For 17 crystals that contain lutetium, the table gives the band gap, elastic constant C44 and elastic constant C11 as calculated with PBE using the unnamed plane-wave code. Unlike the other columns, the mean atomic mass follows directly from the formula.

| crystal | band gap (eV) | mean atomic mass (u) | C44 (GPa) | C11 (GPa) |
|---|---|---|---|---|
| LuAl3O6 (R3) | 4.88 | 35 | 94.5 | 366.6 |
| LuSc3Al2Ga2O12 (R3) | 4.31 | 35 | 74.0 | 323.3 |
| LuAl2GaO6 (R3) | 3.93 | 39 | 81.9 | 339.2 |
| LuAlGa2O6 (R3) | 3.22 | 44 | 68.8 | 323.6 |
| LuNbGe2O8 (I-4m2) | 2.90 | 45 | 75.1 | 316.0 |
| LuNbSi2O8 (I-4m2) | 2.71 | 38 | 90.3 | 362.7 |
| Lu4Ti3O12 (R-3) | 2.70 | 54 | 101.8 | 340.4 |
| Lu2Si3N4O3 (P-42_1m) | 2.61 | 45 | 71.7 | 294.4 |
| LuHS (P4/nmm) | 0.43 | 69 | 56.4 | 187.7 |
| LuMg3 (Cu3Au type) | 0.00 | 62 | 39.2 | 44.3 |
| LuS (rock salt) | 0.00 | 104 | 17.0 | 258.7 |
| Lu2Ga8Cu (P4/mmm) | 0.00 | 88 | 31.3 | 116.8 |
| Lu2Sc6CN (Fm-3m) | 0.00 | 65 | 31.0 | 108.0 |
| LaLu3S4 (Pm-3m) | 0.00 | 99 | 16.1 | 234.7 |
| LaLuRh6B4 (P6/mmm) | 0.00 | 81 | 93.0 | 373.5 |
| LuScPt2Bi2 (R3m) | 0.00 | 171 | 38.7 | 150.2 |
| Lu3InS4 (Pm-3m) | 0.00 | 96 | 14.1 | 194.8 |

In most cases, a crystal with a higher elastic constant C44 also has a higher elastic constant C11. LuMg3 has a higher elastic constant C44 than LaLu3S4 (39.2 GPa against 16.1 GPa). Its elastic constant C11, at 44.3 GPa, is nevertheless lower than the 234.7 GPa of LaLu3S4. A mean elastic constant C44 of 82.3 GPa holds for the 8 crystals that contain oxygen, and one of 37.4 GPa for the others. Of the crystals listed, Lu4Ti3O12 has the highest elastic constant C44, at 101.8 GPa, and Lu3InS4 the lowest, at 14.1 GPa.